The effective hole mass and minimum direct gap in the following table are calculated values. They were obtained with PBE in FLEUR for 6 crystals of four elements. Note the two steps: the structures were relaxed with rev-vdW-DF2, and the properties were calculated afterwards with a different method.

```
crystal     structure  hole mass (mₑ)  minimum direct gap (eV)
GeBi3SbTe7       P3m1           0.069                     0.34
ScGe2SbSe5       P3m1           0.754                     0.65
WMoTe2Se2       P-6m2           0.634                     0.44
GeBi3SbS7        P3m1           0.435                     0.55
ScGe2SbS5        P3m1           1.256                     0.83
Ge4TeSeS2          Pm           0.694                     0.80
```

On the whole, the effective hole mass rises with the minimum direct gap: where the minimum direct gap is larger, the effective hole mass is mostly larger too. GeBi3SbS7 and WMoTe2Se2 go against this tendency. The minimum direct gap is 0.55 eV for GeBi3SbS7 and 0.44 eV for WMoTe2Se2, so it is larger for GeBi3SbS7, but the effective hole mass of GeBi3SbS7 is smaller: 0.435 mₑ compared with 0.634 mₑ.